For 13 crystals that contain aluminium I calculated the density and volume per atom with PBE, using the unnamed code. The results are in the table. The mean atomic mass column comes straight from the formula, not from the calculations.

| crystal | structure | density (g/cm³) | volume per atom (Å³) | mean atomic mass (u) |
|---|---|---|---|---|
| AlTl3 | P6_3/mmc | 9.334 | 28.47 | 160.03 |
| Al3Ga2As5 | Imm2 | 4.189 | 23.59 | 59.50 |
| Al3BSb2 | Cmc2_1 | 3.959 | 23.44 | 55.88 |
| AlCd2 | P6_3/mmc | 6.513 | 21.40 | 83.93 |
| Al5As | Pmm2 | 3.002 | 19.34 | 34.97 |
| TiAl3 | P1 | 3.301 | 16.20 | 32.20 |
| Al4Ni | P4/nmm | 3.510 | 15.77 | 33.32 |
| Al4Cu | P6_3/mmc | 3.651 | 15.60 | 34.29 |
| Al4CoNi3 | Im-3m | 5.918 | 12.03 | 42.87 |
| Al2O5 | Pmmn | 2.782 | 11.42 | 19.14 |
| NbAl2N3 | P-6m2 | 4.595 | 11.38 | 31.48 |
| Al3BN2 | I4mm | 2.941 | 11.27 | 19.96 |
| Al2GaN3 | P31m | 4.165 | 11.01 | 27.62 |

AlTl3 has the highest density in the table, 9.334 g/cm³, and Al2O5 has the lowest density, 2.782 g/cm³. As a rule in this table, a higher density goes together with a higher mean atomic mass.

I note Al2GaN3 against Al5As as an exception: the density is 4.165 g/cm³ vs. 3.002 g/cm³, so the density of Al2GaN3 is higher, while its mean atomic mass, 27.62 u, is lower than the 34.97 u I get for Al5As. I checked why Al5As falls behind Al2GaN3 in density when its atoms are heavier. The volume per atom is 19.34 Å³ for Al5As and 11.01 Å³ for Al2GaN3, and density is mass over volume per atom, so the extra room settles it.